Calculated change in volume per atom and distance to the site's neighbours of point defects in crystals that contain aluminium

Listed below are 8 point defects in crystals that contain aluminium together with their change in volume per atom and distance to the site's neighbours. All values were calculated with PET-OMAD-S+D3(BJ) using UPET 0.3.1.

| crystal | crystal structure | defect | change in volume (%) | mean distance to neighbours (Å) |
|---|---|---|---|---|
| Al2GaInP4 | P-4m2 | 12.5% Bi | 5.2 | 2.6132 |
| AlGa2Sb3 | Pm | Pb-doped, cell of 24 atoms | 2.5 | 2.8533 |
| Al4AsP3 | R3m | Te-doped, cell of 32 atoms | 1.3 | 2.6156 |
| Sc5AlN6 | C2/m | 8.33% C | 1.1 | 2.1877 |
| Al4SbAs2P | Pm | 25% Ge | 0.6 | 2.4160 |
| AlInAs2 | P-4m2 | 25% Cd, +2.4% biaxial strain in the (001) plane | -0.2 | 2.5895 |
| AlGa3P4 | P-42m | 16.7% Si, +2.4% biaxial strain in the (001) plane | -1.0 | 2.3070 |
| InAlN2 | P3m1 | Si-doped, cell of 36 atoms | -3.2 | 1.7733 |

When the crystals are compared by change in volume per atom, those with the larger values are mostly found to have a larger distance to the site's neighbours too. Sc5AlN6 with 8.33% C and AlInAs2 with 25% Cd go against this. Although the change in volume per atom of Sc5AlN6 with 8.33% C (1.1 %) is larger than that of AlInAs2 with 25% Cd (-0.2 %), a smaller distance to the site's neighbours is obtained for Sc5AlN6 with 8.33% C: 2.1877 Å against 2.5895 Å. The largest distance to the site's neighbours in the table is found for Pb-doped AlGa2Sb3 (2.8533 Å), the smallest for Si-doped InAlN2 (1.7733 Å).